For 6 crystals of space group P4/mmm that contain sulfur, the formation energies given here were obtained from PBEsol calculations carried out with ABINIT 10.8.3. The mean atomic mass listed in the table is not a result of the calculations but follows directly from the chemical formula.

```
crystal  formation energy (eV/atom)  mean atomic mass (u)
SrZrSO2                       -2.74                    49
LiSbS2                        -0.69                    48
MgSnTeS                       -0.62                    76
Sn2SeS                        -0.44                    87
HgSnTeS                       -0.21                   120
GeSnTeS                       -0.19                    88
```

Among the entries, GeSnTeS has the highest formation energy at -0.19 eV/atom, while SrZrSO2 has the lowest, at -2.74 eV/atom. In general, a higher mean atomic mass goes along with a higher formation energy in this set.

This is not without exceptions. SrZrSO2, whose mean atomic mass of 49 u is higher than that of LiSbS2 (48 u), has a formation energy of -2.74 eV/atom, which is lower than the -0.69 eV/atom of LiSbS2. A mean formation energy of -0.34 eV/atom is found for the 3 crystals that contain tellurium, against -1.29 eV/atom for all other entries.